Crystals that contain oxygen: volume per atom and density

This table contains volume per atom and density of 10 crystals that contain oxygen. The values come from PET-OMat-S calculations run in UPET 0.3.1. Mean atomic mass is given for reference and is fixed by the formula of each crystal.

| crystal | structure | volume per atom (Å³) | density (g/cm³) | mean atomic mass (u) |
|---|---|---|---|---|
| VTlO3 | R3m | 14.0 | 7.2 | 60.66 |
| BaYFeCuO5 | P4mm | 13.5 | 5.8 | 47.29 |
| HfTiNbVO8 | Pmmm | 11.7 | 5.9 | 41.52 |
| Co2PdPtO4 | C2/m | 10.5 | 9.6 | 60.42 |
| CaTaFePbO6 | F-43m | 12.4 | 7.8 | 58.01 |
| GeSnO4 | I-4m2 | 12.6 | 5.6 | 42.56 |
| SnSiO4 | P2_1 | 15.5 | 3.8 | 35.13 |
| Sr2HfTiO6 | Pmm2 | 13.4 | 6.2 | 49.76 |
| Sc2AsPO8 | I-4m2 | 11.4 | 3.9 | 26.98 |
| YScO3 | Pnma | 12.5 | 4.8 | 36.37 |

- The data show a tendency for density to increase with mean atomic mass: entries with a higher mean atomic mass mostly have a higher density.
- VTlO3 and Co2PdPtO4 do not follow this tendency. VTlO3 has the higher mean atomic mass (60.66 u against 60.42 u), but its density is lower (7.2 g/cm³ against 9.6 g/cm³).
- VTlO3 has the heavier atoms, yet it is the less dense of the two. The reason is the space they occupy: the volume per atom is 14.0 Å³ for VTlO3 against 10.5 Å³ for Co2PdPtO4, and density is mean atomic mass divided by volume per atom.
- The density ranges from 3.8 g/cm³ for SnSiO4 to 9.6 g/cm³ for Co2PdPtO4.
- VTlO3 and Co2PdPtO4 have nearly the same mean atomic mass (60.66 u and 60.42 u) but clearly different densities (7.2 g/cm³ and 9.6 g/cm³).